## Computed density and lattice parameter a of crystals of space group Pm that contain arsenic

For 7 crystals of space group Pm that contain arsenic I calculated the density and lattice parameter a with CHGNet 0.3.0, running the calculations in the chgnet package. The results are in the table that follows. The mean atomic mass is not a result of the calculations. It follows from the formula.

```
crystal         density (g/cm³)  mean atomic mass (u)  a (Å)
B2SbAs                      5.6                  54.6   6.22
AlIn2Sb2As                  5.0                  95.8   7.80
B2AsP                       4.1                  31.9   5.75
Li4MnFe3As4O16              4.0                  28.8   4.96
Li4Mn3FeAs4O16              4.0                  28.7   4.97
Al4Sb2AsP                   3.7                  57.2   5.90
Al12SbAs9P2                 3.5                  49.2   7.00
```

I find the largest lattice parameter a for AlIn2Sb2As, 7.80 Å, and the smallest for Li4MnFe3As4O16, 4.96 Å. As a tendency, the lattice parameter a and the mean atomic mass rise together in this table. The tendency does not hold for Al12SbAs9P2 and Al4Sb2AsP. The lattice parameter a of Al12SbAs9P2 is 7.00 Å and that of Al4Sb2AsP is 5.90 Å, but the mean atomic mass of Al12SbAs9P2, 49.2 u, is lower than the 57.2 u of Al4Sb2AsP.